The table below lists the maximum atomic spin moment and gap between filled and empty levels of 6 point defects in crystals that contain boron. All values were calculated with TPSS in VASP. All structures had been relaxed beforehand, using PBEsol.

<table>
<tr><th>crystal</th><th>crystal structure</th><th>defect</th><th>max. spin moment of an atom (μB)</th><th>gap between filled and empty levels (eV)</th></tr>
<tr><td>AlBN2</td><td>P-4m2</td><td>Al vacancy, cell of 63 atoms</td><td>0.173</td><td>0.00</td></tr>
<tr><td>MgTiB2O6</td><td>R-3</td><td>Ti-on-Mg antisite, cell of 40 atoms</td><td>0.792</td><td>0.00</td></tr>
<tr><td>KBe2BO3F2</td><td>R32</td><td>N-doped, cell of 36 atoms</td><td>0.562</td><td>2.05</td></tr>
<tr><td>AlB3N4</td><td>Amm2</td><td>B vacancy (site 1 of 2), cell of 47 atoms</td><td>0.493</td><td>0.38</td></tr>
<tr><td>BN</td><td>Cmc2_1</td><td>O-doped, +1.6% biaxial strain in the (11-20) plane, cell of 32 atoms</td><td>0.398</td><td>0.44</td></tr>
<tr><td>B2O3</td><td>P3_121</td><td>B interstitial, cell of 46 atoms</td><td>0.258</td><td>1.27</td></tr>
</table>

We find no clear connection between maximum atomic spin moment and gap between filled and empty levels among these crystals. It is useful to divide the table into two groups. For the 3 crystals that contain oxygen, the mean gap between filled and empty levels is 1.11 eV. For the other crystals it is 0.27 eV.